# Maximum atomic spin moment and gap between filled and empty levels computed for a set of point defects in crystals that contain selenium

The table lists 10 point defects in crystals that contain selenium with their maximum atomic spin moment and gap between filled and empty levels. We calculated these values with PBE0, using VASP. Structural relaxation preceded these calculations and used r2SCAN.

```
crystal,crystal structure,defect,max. spin moment of an atom (μB),gap between filled and empty levels (eV)
Tl3AsSe3,R3m,"Se-on-As antisite, cell of 28 atoms",0.123,1.10
Ga2Se3,Cc,8.33% Ge,0.159,1.19
Mg5Te3Se2,C2/m,"Mg vacancy (site 3 of 3), cell of 39 atoms",0.166,0.95
Cd8SeS7,Cmmm,"Cd vacancy (site 4 of 4), cell of 31 atoms",0.185,0.00
Na3AsSe3,R3c,"Si-doped, cell of 28 atoms",0.201,2.32
Cd3TeSe2,Cmc2_1,"Sb-doped, cell of 36 atoms",0.239,1.04
ThSeO,P4/nmm,"As-doped, cell of 24 atoms",0.311,1.13
Cr2CdSe4,spinel,"Ti-doped, cell of 28 atoms",3.251,1.82
CrAgSe2,R3m,"Rb-doped, cell of 28 atoms",3.291,1.48
Sc2MnSe4,spinel,"Sc vacancy, cell of 27 atoms",4.442,0.00
```

In this set, the maximum atomic spin moment does not follow the gap between filled and empty levels in any clear way.